The table below collects the calculated surface energy, mean nearest-neighbour distance and work function of 8 films with (001) faces that contain phosphorus, obtained with PBEsol in Quantum ESPRESSO.

| crystal | crystal structure | film | surface energy (J/m²) | mean nearest-neighbour distance (Å) | work function (eV) |
|---|---|---|---|---|---|
| LaP(001) | rock salt | 12.0 Å | 0.7 | 2.9209 | 3.7 |
| YP(001) | rock salt | 16.8 Å | 0.8 | 2.7728 | 4.2 |
| Cd2P3I(001) | C2/c | 14.7 Å | 0.7 | 2.4599 | 4.9 |
| WP(001) | Pnma | 6.2 Å | 2.5 | 2.4394 | 4.9 |
| NbPS(001) | Immm | 5.9 Å | 1.6 | 2.4203 | 5.0 |
| PtP2(001) | Pa-3 | 8.5 Å | 1.7 | 2.2361 | 5.3 |
| SiP2(001) | Pa-3 | 8.5 Å | 0.7 | 2.2115 | 5.0 |
| Co2P(001) | Pnma | 6.5 Å | 2.3 | 2.1660 | 5.0 |

With 5.3 eV, PtP2(001) has the largest work function in the table, and LaP(001) has the smallest, at 3.7 eV. Where the mean nearest-neighbour distance is larger, the work function is usually smaller. An exception appears with PtP2(001) and Co2P(001). Although PtP2(001) has the larger mean nearest-neighbour distance (2.2361 Å against 2.1660 Å), its work function of 5.3 eV is larger than the 5.0 eV of Co2P(001).